This table summarizes lattice parameter a and density of 10 crystals of space group Fm-3m that contain oxygen, as computed at the WC level with GPAW 26.7.0.

```
crystal    a (Å)  density (g/cm³)
Ba2ZrTiO6  8.155              6.2
Ba2CoWO6   8.043              7.8
BaSrZr2O6  8.305              5.8
Ba2TiPbO6  8.247              7.4
BaSrHf2O6  8.284              7.9
Ba2TaSnO6  8.407              7.5
SrGe2PbO6  7.662              7.9
Ba2ZrPbO6  8.445              7.4
BaSrTi2O6  7.885              5.6
Ba2ZnWO6   8.096              7.8
```

Down the group in the series BaSrTi2O6 5.6 g/cm³, BaSrZr2O6 5.8 g/cm³, BaSrHf2O6 7.9 g/cm³, density rises at each step. Across these crystals, lattice parameter a does not follow density in any evident way.